**Calculated density and volume per atom of crystals that contain cadmium**

We calculated the density and volume per atom of 14 crystals that contain cadmium with PET-OMAD-S, using UPET, and collected the results in the table.

```
crystal,structure,density (g/cm³),volume per atom (Å³)
CdH2O2,Cm,5.0,9.8
Mg2CdO3,C2/m,5.4,10.7
LiCdAg2,Heusler,8.2,16.9
Hf2CdAg,P4mm,12.1,19.9
Cd4CuPt,P4/mmm,9.6,20.4
CdPbS2,P4/mmm,7.0,22.8
CdSnSe2,P4/mmm,6.7,24.1
CdBiS2Br,C2/m,6.4,24.3
CdCu2SnTeSe3,Ama2,5.9,25.3
LiCdBi,half-Heusler,7.0,26.1
Na2Cd3Se3S,R3m,4.5,26.8
ZnCd3Te4,P-43m,5.8,32.6
Mg3CdTe4,Cm,4.3,33.6
CdHg2Te3,Cm,7.2,34.5
```

Among these crystals, Mg3CdTe4 has the lowest density (4.3 g/cm³) and Hf2CdAg the highest (12.1 g/cm³). Knowing the volume per atom of a crystal here tells you little about its density. In g/cm³, density is 1.6605 times the mean atomic mass in u divided by the volume per atom in Å³. Whether all of these crystals can be made is beyond what such calculations show, and some are only known on paper.